# Minimum direct gap and effective electron mass for a set of crystals that contain indium

FLEUR calculations with PBE gave the minimum direct gap and effective electron mass of the 14 crystals that contain indium in the table. The calculations use structures relaxed previously with PBEsol.

```
crystal     structure  minimum direct gap (eV)  electron mass (mₑ)
SrIn2P2      P6_3/mmc                      0.4                0.07
Y6ScInN8         P2/m                      0.5                0.23
AlGa2InO6          R3                      2.9                0.25
Y5InN6           C2/m                      1.1                0.26
AlInO3            R3m                      2.5                0.27
YGa2InO6           R3                      2.7                0.27
CsInO2       P6_3/mmc                      2.2                0.30
YSc2InN4       I4/mmm                      0.7                0.32
Y2InN3           Immm                      1.6                0.37
Li2LuInO4       I-4m2                      2.6                0.37
Al3InO6           R-3                      3.9                0.38
Li2ScInO4       P-3m1                      2.5                0.41
Sc2Al2InN5       R-3m                      1.7                0.42
InBN2            R-3m                      0.7                1.01
```

No crystal in the table exceeds InBN2 in effective electron mass (1.01 mₑ), and none falls below SrIn2P2 (0.07 mₑ). No consistent trend links effective electron mass and minimum direct gap in these data.